Here are 8 crystals that contain vanadium, each with its density, maximum zone-centre phonon frequency without LO shift and mean nearest-neighbour distance. The numbers come from calculations with SevenNet-0, run in SevenNet 0.13.0.

```
crystal	structure	density (g/cm³)	max. phonon at Γ, no LO shift (cm⁻¹)	mean nearest-neighbour distance (Å)
KNa2VF6	Fm-3m	2.4	534.9	2.25
Ca2VMnO6	P4/mmm	4.1	562.2	2.04
Na2VNiO4	C2/m	4.3	575.6	2.07
Ti2NbVO8	Pmmm	4.6	692.9	1.98
TiVCr2C2	P4mm	5.9	836.2	1.95
ScVGe4	F222	6.5	275.1	2.70
VMnSb2	P-3m1	7.1	225.7	2.74
HfVMo2N4	Pmm2	9.7	554.6	2.13
```

As a rule, the mean nearest-neighbour distance is smaller where the maximum zone-centre phonon frequency without LO shift is higher. Na2VNiO4 and Ca2VMnO6 break the pattern. The maximum zone-centre phonon frequency without LO shift of Na2VNiO4, 575.6 cm⁻¹, is higher than the 562.2 cm⁻¹ of Ca2VMnO6. Even so, its mean nearest-neighbour distance is larger: 2.07 Å against 2.04 Å. TiVCr2C2 has the highest maximum zone-centre phonon frequency without LO shift in the table. The lowest belongs to VMnSb2.